The table lists the maximum atomic spin moment and maximum gap near the Fermi level of 13 point defects in crystals that contain gallium, all calculated with r2SCAN in VASP 6.6.1.

```
crystal     crystal structure                                      defect  max. spin moment of an atom (μB)  max. gap near the Fermi level (eV)
Ga2CdO4                spinel                Ga vacancy, cell of 27 atoms                              0.40                                1.55
GaCuW2O8                   P2                                     3.12% N                              0.30                                0.73
Li3Al2GaO6               C2/m  Li vacancy (site 1 of 2), cell of 47 atoms                              0.11                                6.14
GaInCu2O4                Pmma  Cu vacancy (site 2 of 2), cell of 31 atoms                              0.18                                0.95
GaCuO2                 Pna2_1                  Pb-doped, cell of 32 atoms                              0.36                                0.69
MnGa2Se4                  I-4                                      25% Ge                              4.33                                0.22
Al4GaInN6                  Cm  Al vacancy (site 1 of 4), cell of 23 atoms                              0.51                                1.06
GaPbBO4                  Pnma                Ga vacancy, cell of 27 atoms                              0.56                                2.78
GaP                  wurtzite                                    6.25% Se                              0.25                                0.54
Al2GaN3                 P-3m1            N interstitial, cell of 25 atoms                              0.22                                2.95
Ga3In3AsP5               P3m1   P vacancy (site 4 of 5), cell of 35 atoms                              0.11                                0.47
Al3Ga5N8                 P3m1  Ga vacancy (site 5 of 5), cell of 47 atoms                              0.56                                1.50
Sr6AlGaN6                 P-6                   C-doped, cell of 28 atoms                              0.39                                0.51
```

The maximum gap near the Fermi level spans from 0.22 eV for MnGa2Se4 with 25% Ge to 6.14 eV for the Li vacancy in Li3Al2GaO6. Across the table, the maximum gap near the Fermi level and the maximum atomic spin moment vary without a clear connection. The 5 crystals that contain aluminium have a mean maximum gap near the Fermi level of 2.43 eV, the others one of 0.99 eV.